The table lists the band gap and ionisation energy of 17 films that contain silicon, calculated with PBE in VASP. Before the properties were calculated, each structure had been relaxed at the PBEsol level.

| crystal | crystal structure | film | band gap (eV) | ionisation energy (eV) |
|---|---|---|---|---|
| LaTaSi2O8(100) | I-4m2 | 10.3 Å | 3.1 | 6.957 |
| SiO2(001) | rutile | 8.0 Å | 2.6 | 6.740 |
| MgSiO3(100) | C2/m | 10.3 Å | 3.2 | 6.461 |
| Si3N4(0001) | P6_3/m | 7.3 Å | 1.9 | 5.765 |
| Al2SiGeO7(010) | Cm | 3.9 Å | 1.2 | 5.686 |
| ZnSiN2(11-20) | R-3m | 8.5 Å | 1.3 | 5.255 |
| SiC(11-20) | wurtzite | 9.2 Å, H-capped | 2.8 | 5.093 |
| SiGe5(100) | Imm2 | 4.0 Å, H-capped | 2.0 | 4.911 |
| SnGeSiC(11-20) | R3m | 3.7 Å | 0.8 | 4.889 |
| Si3Ge(11-20) | P3m1 | 7.7 Å, H-capped | 1.7 | 4.853 |
| SiGe(001) | C2/c | 11.1 Å, H-capped | 1.2 | 4.832 |
| Si3Sn(11-20) | R3m | 6.0 Å, H-capped | 1.5 | 4.814 |
| Si2Sn(101) | I4_1/amd | 4.0 Å, H-capped | 1.2 | 4.712 |
| SiGe4Sn(100) | Imm2 | 6.1 Å, H-capped | 1.1 | 4.580 |
| SiGe2Sn(11-20) | R3m | 8.2 Å, H-capped | 1.0 | 4.539 |
| Si2Ge3Sn(100) | I-4m2 | 6.1 Å, H-capped | 1.0 | 4.472 |
| Si6Sb2N4O3(010) | – | 8 Å, Sb at the surface | 1.4 | 4.132 |

With 6.957 eV, LaTaSi2O8(100) showed the highest ionisation energy of all entries. At the other end, the ionisation energy of Si6Sb2N4O3(010) was 4.132 eV. In most cases, a larger band gap was accompanied by a higher ionisation energy. Compared with SnGeSiC(11-20), Si6Sb2N4O3(010) had a larger band gap (1.4 eV against 0.8 eV) but a lower ionisation energy (4.132 eV against 4.889 eV), contrary to the trend. Grouping the crystals showed that the 5 that contain oxygen had an average ionisation energy of 5.995 eV, while the remaining ones had an average of 4.893 eV.